### Volumes per atom in a set of crystals of space group P2/m that contain carbon

For 13 crystals of space group P2/m that contain carbon, the table gives the volumes per atom. These values come from calculations with PET-OMAD-S, carried out in UPET. The column for mean atomic mass is determined by the formula alone, not by the calculations.

```
crystal	mean atomic mass (u)	volume per atom (Å³)
ZrTa7C8	91	11.1
ZrTa2C3	82	11.4
HfInC2	79	12.9
ZrHf2In3C6	72	13.0
TiTa2VC4	64	10.2
TiTaC2	63	10.4
ZrInC2	58	13.2
Ti3Ta2NbC6	56	10.4
Ti3TaNb2C6	49	10.5
Ti8Al4CN3	34	13.0
Si5C	25	16.3
Si3C	24	14.8
AlAgB4C4	23	9.4
```

We see no systematic link between the volume per atom and the mean atomic mass among these crystals. Averaged over the 6 crystals that contain tantalum, the volume per atom comes to 10.7 Å³. For the remaining crystals the mean is 13.2 Å³. No crystal in the table exceeds Si5C in volume per atom, which reaches 16.3 Å³ there, and none falls below AlAgB4C4, at 9.4 Å³. A close match in volume per atom does not guarantee one in mean atomic mass. HfInC2 and Ti8Al4CN3, at 12.9 Å³ and 13.0 Å³, have mean atomic masses of 79 u and 34 u.